Below: formation energy, volume per atom and density for 8 crystals that contain selenium, as calculated with PBE+D3(BJ) in GPAW 26.7.0.

| crystal | formation energy (eV/atom) | volume per atom (Å³) | density (g/cm³) |
|---|---|---|---|
| Sn4TeSe3S4 (P3m1) | -0.405 | 24.49 | 5.5 |
| ZrWSe4 (P-6m2) | -0.810 | 21.89 | 7.5 |
| TeSe5 (C2) | 0.002 | 25.41 | 5.7 |
| ZrHfSnSe6 (Cm) | -0.984 | 25.01 | 6.4 |
| Se2S7 (P1) | -0.055 | 23.39 | 3.0 |
| W3MoSe7S (P3m1) | -0.639 | 19.48 | 8.8 |
| TaNbSe2S2 (C2/m) | -0.984 | 20.31 | 6.8 |
| Ta2W2SeS7 (P3m1) | -1.011 | 18.40 | 7.8 |

At the top of the range for volume per atom stood TeSe5 with 25.41 Å³, and at the bottom stood Ta2W2SeS7 with 18.40 Å³. In most cases, a crystal with a larger volume per atom showed a lower density. Against this tendency, the density of TeSe5 (5.7 g/cm³) was higher than that of Se2S7 (3.0 g/cm³), even though TeSe5 had the larger volume per atom (25.41 Å³ against 23.39 Å³). Although TeSe5 had the larger volume per atom, it was the denser of the two. Its atoms were heavier on average, 87.08 u compared with 42.48 u for Se2S7, and density is mean atomic mass divided by volume per atom. That explained it fully. The mean volume per atom was 19.92 Å³ among the 3 crystals that contain tungsten and 23.72 Å³ among the rest.